Crystals that contain carbon, calculated formation energy, volume per atom and density of states near the Fermi level

The following table contains calculated values of the formation energy, volume per atom and density of states near the Fermi level for 8 crystals that contain carbon. The calculations were carried out in VASP with PW91. The values of the mean atomic mass follow directly from the chemical formula and are not calculated results.

```
crystal   structure  formation energy (eV/atom)  volume per atom (Å³)  mean atomic mass (u)  DOS within 0.2 eV of the Fermi level (states/eV per atom)
ScAgC2       P4/nmm                        0.13                  13.0                 44.21                                                       0.22
SiSnPbC        P3m1                        0.62                  22.8                 91.50                                                       0.31
Sn7C           Amm2                        0.42                  30.9                105.37                                                       0.31
MoSiC2       P6_3mc                        0.23                  11.8                 37.01                                                       0.36
TiMoC         I-4m2                       -0.44                  13.0                 51.94                                                       0.60
KAgMo2C2      P-6m2                        0.46                  15.9                 60.48                                                       0.61
VSnPbC         P3m1                        0.75                  21.4                 97.22                                                       0.80
HfTiWC        P-6m2                       -0.22                  15.3                105.55                                                       0.98
```

A higher mean atomic mass tends to go with a larger volume per atom in this table. This does not hold for HfTiWC and SiSnPbC. The mean atomic mass of HfTiWC is higher (105.55 u against 91.50 u), but its volume per atom is smaller (15.3 Å³ against 22.8 Å³). The 3 crystals that contain tin have a mean volume per atom of 25.0 Å³, the others one of 13.8 Å³.